The 11 crystals of three elements considered here were each calculated with r2SCAN, using the unnamed code, and their electronic permittivity and minimum direct gap are collected in the table. The geometries were taken from an earlier relaxation with PBEsol.

```
crystal   structure  electronic relative permittivity  minimum direct gap (eV)
Ti2Si3C5       P3m1                            10.329                     1.45
ScInN2         C2/m                             8.357                     1.88
ScTlS2     P6_3/mmc                             8.230                     1.88
ScAlN2         C2/m                             7.088                     2.16
VCu3S4        P-43m                             7.034                     1.56
Ga6PN5         P31m                             6.390                     1.77
Zr3Si3N8        P-6                             5.515                     2.55
TiSn3O8       I-42m                             5.128                     2.68
Si3Ge3N8         Pm                             4.382                     3.89
Ca2ClF3         R3m                             2.396                     6.71
CsAs4F13        I-4                             2.283                     6.03
```

Crystals with a higher electronic permittivity tend to have a smaller minimum direct gap, although the trend is not without exceptions. ScInN2 and VCu3S4 go against this tendency. ScInN2 has the higher electronic permittivity of the two (8.357 against 7.034). Yet its minimum direct gap is larger: 1.88 eV against 1.56 eV. Ca2ClF3 shows the largest minimum direct gap in the set, 6.71 eV, while the smallest minimum direct gap, 1.45 eV, is found for Ti2Si3C5.